Point defects in crystals that contain boron and their maximum shift of a host atom and defect formation energy

This table collects calculated maximum shift of a host atom and defect formation energy for 16 point defects in crystals that contain boron, obtained with PET-MAD-S 1.6 as implemented in UPET.

```
crystal   crystal structure                                      defect  max. shift of a host atom (Å)  defect formation energy (eV)
LaRh3B2              P6/mmm         La-on-Rh antisite, cell of 36 atoms                            0.8                          3.75
PtRh5B6                 R32            B interstitial, cell of 25 atoms                            0.1                          2.70
OsB2                   Pmmn            H interstitial, cell of 25 atoms                            0.0                          1.62
ZrNb3B8              P6/mmm            B interstitial, cell of 25 atoms                            0.3                          5.17
LaB6                  Pm-3m                La vacancy, cell of 27 atoms                            0.0                          4.48
MoB2               P6_3/mmc   B vacancy (site 3 of 3), cell of 47 atoms                            0.0                         -0.04
LaB2C2               P4/mbm           B-on-C antisite, cell of 30 atoms                            0.1                          0.55
LuNi2B2C             I4/mmm            C interstitial, cell of 31 atoms                            0.1                          2.11
LiB2C4                 Amm2   C vacancy (site 1 of 3), cell of 27 atoms                            0.3                          2.64
LaB4C2                 Amm2                 C vacancy, cell of 27 atoms                            0.3                          0.52
Mo3B2                P4/mbm  Mo vacancy (6-fold site), cell of 29 atoms                            0.1                          2.03
TaWB2                  R-3m                 W vacancy, cell of 27 atoms                            0.1                          4.38
Ru2B3              P6_3/mmc   B vacancy (3-fold site), cell of 39 atoms                            0.1                          0.83
ThTiB4                 Cmmm                Ti vacancy, cell of 23 atoms                            0.1                          3.35
ScVB4                  Pmmm   B vacancy (site 1 of 2), cell of 23 atoms                            0.1                          2.85
TiNbB2                 Amm2   B vacancy (site 2 of 2), cell of 27 atoms                            0.1                          3.18
```

For defect formation energy, the extremes are the B interstitial in ZrNb3B8 with 5.17 eV and the B vacancy in MoB2 with -0.04 eV. The defect formation energy and the maximum shift of a host atom show no clear relation in this table. A mean defect formation energy of 1.46 eV holds for the 4 crystals that contain carbon, against 2.86 eV for all others. Only neutral defects are considered. The energies take the pure elements as the source and sink of exchanged atoms.